### How silicon-doped crystals differ in change in volume per atom, substitution energy and distance to the site's neighbours

Collected below are 10 silicon-doped crystals and their change in volume per atom, substitution energy and distance to the site's neighbours, each value the result of a PET-OMat-S calculation in UPET.

```json
[
  {"crystal": "HfMoC", "crystal structure": "P31m", "defect": "Si-doped, cell of 27 atoms", "change in volume (%)": 3.209, "substitution energy (eV)": 1.6, "mean distance to neighbours (Å)": 2.64},
  {"crystal": "AlGaBAs3", "crystal structure": "P3m1", "defect": "Si-doped, cell of 54 atoms", "change in volume (%)": -0.234, "substitution energy (eV)": 0.6, "mean distance to neighbours (Å)": 2.38},
  {"crystal": "AlIr", "crystal structure": "P3m1", "defect": "Si-doped, −3% biaxial strain in the (0001) plane, cell of 32 atoms", "change in volume (%)": -0.315, "substitution energy (eV)": 0.5, "mean distance to neighbours (Å)": 2.65},
  {"crystal": "Nb3Ga", "crystal structure": "Pm-3n", "defect": "Si-doped, cell of 32 atoms", "change in volume (%)": -0.394, "substitution energy (eV)": -0.8, "mean distance to neighbours (Å)": 2.85},
  {"crystal": "AlGa5As3P3", "crystal structure": "Pm", "defect": "Si-doped, cell of 24 atoms", "change in volume (%)": -0.157, "substitution energy (eV)": 1.4, "mean distance to neighbours (Å)": 2.39},
  {"crystal": "Al4In2As5P", "crystal structure": "P3m1", "defect": "Si-doped, cell of 36 atoms", "change in volume (%)": -0.080, "substitution energy (eV)": 1.0, "mean distance to neighbours (Å)": 2.69},
  {"crystal": "Nb3Sn", "crystal structure": "Pm-3n", "defect": "Si-doped, cell of 32 atoms", "change in volume (%)": -1.367, "substitution energy (eV)": -0.7, "mean distance to neighbours (Å)": 2.87},
  {"crystal": "Al2GaAs3", "crystal structure": "P3m1", "defect": "Si-doped, cell of 48 atoms", "change in volume (%)": -0.112, "substitution energy (eV)": 1.0, "mean distance to neighbours (Å)": 2.44},
  {"crystal": "GaInAs2", "crystal structure": "P-4m2", "defect": "Si-doped, cell of 32 atoms", "change in volume (%)": -0.126, "substitution energy (eV)": 0.9, "mean distance to neighbours (Å)": 2.44},
  {"crystal": "Ga3In3As5P", "crystal structure": "R3", "defect": "Si-doped, cell of 48 atoms", "change in volume (%)": -1.187, "substitution energy (eV)": 0.3, "mean distance to neighbours (Å)": 2.42}
]
```

Looking at substitution energy alone, Si-doped HfMoC leads with 1.6 eV, and Si-doped Nb3Ga trails with -0.8 eV. Where the change in volume per atom is larger, the substitution energy is mostly higher too. Si-doped Al4In2As5P and Si-doped AlGa5As3P3 go against this tendency. Si-doped Al4In2As5P has the larger change in volume per atom (-0.080 % against -0.157 %), yet its substitution energy is lower than that of Si-doped AlGa5As3P3: 1.0 eV compared with 1.4 eV. Among the 6 crystals that contain arsenic, the mean substitution energy is 0.9 eV. For all the others it is 0.2 eV. In these figures, the defects carry no charge, and atoms are exchanged with the pure elements.